# Calculated electron affinity, minimum direct gap and surface energy of films that contain copper

We begin with a table of 7 films that contain copper, giving the electron affinity, minimum direct gap and surface energy of each as calculated with PBEsol in the program VASP.

\begin{tabular}{lrrrrr}
\hline
crystal & crystal structure & film & electron affinity (eV) & minimum direct gap (eV) & surface energy (J/m²) \\
\hline
YIn2Cu3O6(010) & C2/m & 15.2 Å & 3.8 & 0.8 & 0.880 \\
InCuO2(11-20) & R-3m & 6.6 Å & 4.4 & 0.4 & 0.941 \\
HfCu2Se3(110) & C2/m & 7.5 Å & 4.2 & 1.0 & 0.584 \\
Cu2S(001) & P4\_32\_12 & 5.2 Å & 3.6 & 1.7 & 0.605 \\
BaCuO2(001) & Cmcm & 4.0 Å & 3.5 & 0.6 & 0.667 \\
GaCuSe2(110) & I-42d & 9.8 Å & 4.1 & 1.1 & 0.424 \\
AlCuTe2(110) & I-42d & 8.5 Å & 4.2 & 1.2 & 0.410 \\
\hline
\end{tabular}

The largest minimum direct gap in the table belongs to Cu2S(001), at 1.7 eV, and the smallest to InCuO2(11-20), at 0.4 eV. Crystals with a higher surface energy tend, on the whole, to have a smaller minimum direct gap. Compare Cu2S(001) with GaCuSe2(110). The surface energy of Cu2S(001) is higher (0.605 J/m² against 0.424 J/m²), while its minimum direct gap is larger (1.7 eV against 1.1 eV). Of the crystals listed, 3 contain oxygen. Their mean minimum direct gap is 0.6 eV, against 1.2 eV for the others.